# Densities of states near the Fermi level of crystals with the rutile structure

The following table holds calculated values. It gives the densities of states near the Fermi level for 16 crystals with the rutile structure. The calculations used PBE in FLEUR. The structures used here were not relaxed with the same method. Their relaxation had been done with PBEsol. The mean atomic mass is not a result of the calculations. It follows from the formula of each crystal.

```
crystal,DOS within 0.2 eV of the Fermi level (states/eV per atom),mean atomic mass (u)
IrO2,0.48,74.74
RhO2,0.60,44.97
TaO2,0.39,70.98
RhSe2,1.16,86.95
PbH2,0.14,69.74
RuO2,0.56,44.36
NbO2,0.50,41.63
VO2,0.48,27.65
PtO2,0.46,75.69
RhS2,1.20,55.68
Zr2N,0.51,65.48
Hf2N,0.42,123.66
OsO2,0.46,74.08
PdF2,0.78,48.14
MnO2,0.18,28.98
Ti2N,0.48,36.58
```

In this table, the density of states near the Fermi level and the mean atomic mass show no clear relation.